**Computed Fermi velocities for a set of crystals that contain chlorine**

Listed in the table are the Fermi velocities of 6 crystals that contain chlorine, computed with LDA using the Quantum ESPRESSO 7.5 code. Before these calculations, the structures had been relaxed with another method, PBE+D3(BJ). Do not mistake the mean atomic mass for a computed property, because it comes straight from the formula of each crystal.

```
crystal,structure,mean atomic mass (u),mean Fermi velocity (×10⁵ m/s)
TaSbCl,P3m1,112.7,5.210
NbSbCl,P3m1,83.4,4.163
AlAuPCl,R3m,72.6,4.726
YCl,R-3m,62.2,0.866
RuCl2O,Immm,47.0,7.035
CuCl2,P4/mmm,44.8,4.247
```

We looked for a connection between Fermi velocity and mean atomic mass in these data but found none that is clear.